Using UPET 0.3.1 with PET-OMAD-S, I calculated the defect formation energy and outward shift of the neighbours of 9 germanium vacancies, and these are the values.

```
crystal    crystal structure                                                                                defect  defect formation energy (eV)  mean outward shift of neighbours (Å)
Si3Ge                   Pmma                                                          Ge vacancy, cell of 31 atoms                           3.2                                -0.349
Ta3Ge                  Pm-3n                                                          Ge vacancy, cell of 31 atoms                           3.4                                -0.004
Ge7Pb                   P3m1                                            Ge vacancy (site 2 of 7), cell of 31 atoms                           2.0                                -0.424
Ge3Sn                  P-4m2                                  Ge vacancy (next to 2 Ge and 2 Sn), cell of 31 atoms                           1.5                                -0.429
SiGe                      Cm                                            Ge vacancy (site 5 of 6), cell of 35 atoms                           2.9                                -0.453
Si7Ge                     R3                                                          Ge vacancy, cell of 31 atoms                           2.4                                -0.465
Sc5Ta5Ge6                 Pm                                            Ge vacancy (site 1 of 6), cell of 31 atoms                           3.4                                -0.038
Si3Ge5                  Pmm2  Ge vacancy (site 3 of 4), +0.75% biaxial strain in the (100) plane, cell of 31 atoms                           2.8                                -0.415
Ge2SnS3                 P3m1                                            Ge vacancy (site 1 of 2), cell of 23 atoms                           0.3                                 0.094
```

There is no clear pattern connecting the outward shift of the neighbours with the defect formation energy in these data.

Each defect is neutral, and its energy assumes that atoms are exchanged with the pure elements.